Minimum direct gaps computed for a set of crystals with the antifluorite structure

The table lists 7 crystals with the antifluorite structure with their minimum direct gaps. We calculated these values with PBE, using FLEUR MaX-R8.1. All structures had been relaxed with r2SCAN before these calculations. Unlike the other columns, the mean atomic mass comes from the formula.

| crystal | mean atomic mass (u) | minimum direct gap (eV) |
|---|---|---|
| Rb2Te | 100 | 2.1 |
| Rb2Se | 83 | 2.1 |
| K2Se | 52 | 2.3 |
| Na2Se | 42 | 2.1 |
| Ca2Si | 36 | 0.6 |
| Li2Se | 31 | 3.4 |
| Mg2Si | 26 | 1.9 |

We find no clear trend between the minimum direct gap and the mean atomic mass. The minimum direct gap reaches its maximum of 3.4 eV for Li2Se. Its minimum, 0.6 eV, belongs to Ca2Si. The minimum direct gap varies without a steady direction in Li2Se 3.4 eV, Na2Se 2.1 eV, K2Se 2.3 eV, Rb2Se 2.1 eV, where one element goes down its group. We separate the 4 crystals that contain selenium from the rest. Their mean minimum direct gap is 2.5 eV, against 1.5 eV for the others.